Results for crystals that contain chlorine: band gap and mean nearest-neighbour distance

With GPAW, the band gap and mean nearest-neighbour distance were computed at the PBEsol level for 17 crystals that contain chlorine, which are collected in the following table. Band gaps obtained with PBEsol are, as a rule, smaller than measured band gaps.

<table>
<tr><th>crystal</th><th>structure</th><th>band gap (eV)</th><th>mean nearest-neighbour distance (Å)</th></tr>
<tr><td>ZnCl2</td><td>Pna2_1</td><td>3.997</td><td>2.263</td></tr>
<tr><td>RbClF2</td><td>R-3m</td><td>3.451</td><td>2.116</td></tr>
<tr><td>K3GaCl6</td><td>Fm-3m</td><td>3.445</td><td>2.679</td></tr>
<tr><td>SrBiClO2</td><td>Cmcm</td><td>3.321</td><td>2.455</td></tr>
<tr><td>HgCl2</td><td>Cmce</td><td>2.689</td><td>2.374</td></tr>
<tr><td>K2SnCl6</td><td>P4/mnc</td><td>2.667</td><td>2.621</td></tr>
<tr><td>CdCl2</td><td>rutile</td><td>2.473</td><td>2.590</td></tr>
<tr><td>LiNbCl6</td><td>R-3</td><td>2.047</td><td>2.377</td></tr>
<tr><td>GaCl3</td><td>R-3c</td><td>1.725</td><td>2.388</td></tr>
<tr><td>Cs2Pb2Br5Cl</td><td>I4/mmm</td><td>1.392</td><td>3.128</td></tr>
<tr><td>Na3As2PCl2</td><td>Fmm2</td><td>0.000</td><td>2.520</td></tr>
<tr><td>Y2PCl3</td><td>P4/mmm</td><td>0.000</td><td>2.652</td></tr>
<tr><td>In2SbCl</td><td>R-3m</td><td>0.000</td><td>3.004</td></tr>
<tr><td>RbCl3</td><td>I4/mmm</td><td>0.000</td><td>2.982</td></tr>
<tr><td>Cs2CrCl4</td><td>I4/mmm</td><td>0.000</td><td>2.732</td></tr>
<tr><td>Ba2Hf2P3Cl3</td><td>P-6m2</td><td>0.000</td><td>2.729</td></tr>
<tr><td>CsKAgAuCl6</td><td>P4_2/mmc</td><td>0.000</td><td>2.723</td></tr>
</table>

The band gap and the mean nearest-neighbour distance largely run in opposite directions: the larger the mean nearest-neighbour distance, the smaller the band gap in most cases. Against this tendency, the band gap of K3GaCl6 (3.445 eV) is larger than that of GaCl3 (1.725 eV), even though the mean nearest-neighbour distance of K3GaCl6 (2.679 Å) is larger than that of GaCl3 (2.388 Å).

An additional exception is observed when Cs2Pb2Br5Cl is compared with Na3As2PCl2. The mean nearest-neighbour distance of Cs2Pb2Br5Cl is larger (3.128 Å against 2.520 Å), whereas its band gap (1.392 eV) is larger than that of Na3As2PCl2 (0.000 eV). Among the listed crystals, the mean nearest-neighbour distance of Cs2Pb2Br5Cl is largest and that of RbClF2 is smallest, with 3.128 Å and 2.116 Å respectively. The mean nearest-neighbour distance of K2SnCl6 is 2.621 Å and that of Y2PCl3 is 2.652 Å, so the two are close in this respect. Their band gap, however, is 2.667 eV and 0.000 eV respectively.